Worked example: density and volume per atom of crystals of three elements

Consider the following 9 crystals of three elements. Their density and volume per atom were calculated using UPET 0.3.1 at the PET-MAD-S 1.6 level, and the results are given in the table. The mean atomic mass listed here is fixed by the formula and is not part of the computed data.

| crystal | structure | mean atomic mass (u) | density (g/cm³) | volume per atom (Å³) |
|---|---|---|---|---|
| W4MoN5 | Cm | 90 | 14.80 | 10.114 |
| TaNbB2 | Amm2 | 74 | 10.81 | 11.347 |
| AlPtMo6 | P-4m2 | 100 | 10.79 | 15.341 |
| HfTiAg | I4mm | 111 | 9.82 | 18.836 |
| V4MoSi3 | I4/mcm | 48 | 6.01 | 13.269 |
| ZrTiS4 | R-3m | 45 | 4.09 | 18.100 |
| SiSnSe4 | C2 | 77 | 4.09 | 31.336 |
| Ta3VS10 | Amm2 | 65 | 3.91 | 27.728 |
| AlBP2 | Cm | 25 | 2.39 | 17.340 |

As a general tendency, where the density is higher, the volume per atom is smaller. Compare SiSnSe4 with AlBP2. The density of SiSnSe4 is higher (4.09 g/cm³ against 2.39 g/cm³), while its volume per atom is larger (31.336 Å³ against 17.340 Å³). The greater density of SiSnSe4 compared with AlBP2, despite its larger volume per atom, comes from its heavier atoms. The mean atomic mass is 77 u for SiSnSe4 and 25 u for AlBP2, and density is mean atomic mass over volume per atom, so nothing more is needed to explain it.